Table: electron affinity, surface energy and ionisation energy of films with (11-20) faces that contain chlorine

The table below lists 8 films with (11-20) faces that contain chlorine with their electron affinity, surface energy and ionisation energy. All values were calculated with PBE in GPAW.

| crystal | crystal structure | film | electron affinity (eV) | surface energy (J/m²) | ionisation energy (eV) |
|---|---|---|---|---|---|
| CsKPtBr3Cl3(11-20) | R3m | 11.2 Å | 4.974 | 0.1 | 6.62 |
| CuCl(11-20) | wurtzite | 7.7 Å | 3.687 | 0.0 | 5.10 |
| NaAgBrCl(11-20) | R3m | 4.1 Å | 3.463 | 0.1 | 6.55 |
| LiCuCl2(11-20) | P3m1 | 3.9 Å | 2.630 | 0.1 | 5.13 |
| Na3I2Cl(11-20) | P-3m1 | 8.8 Å | 2.411 | 0.2 | 5.81 |
| Na2BrCl(11-20) | R-3m | 10.4 Å | 2.206 | 0.3 | 6.03 |
| KNaCl2(11-20) | R-3m | 8.5 Å | 1.696 | 0.2 | 6.08 |
| Sr2ClF3(11-20) | R3m | 6.3 Å | 1.398 | 0.5 | 6.13 |

In most cases, the crystal with the larger electron affinity has the lower surface energy. CsKPtBr3Cl3(11-20) and CuCl(11-20) go against this tendency. With an electron affinity of 4.974 eV, CsKPtBr3Cl3(11-20) is above CuCl(11-20) (3.687 eV), while the surface energy of CsKPtBr3Cl3(11-20), 0.1 J/m², is higher than that of CuCl(11-20), 0.0 J/m². Sr2ClF3(11-20) has the highest surface energy of all entries (0.5 J/m²), while CuCl(11-20) has the lowest (0.0 J/m²).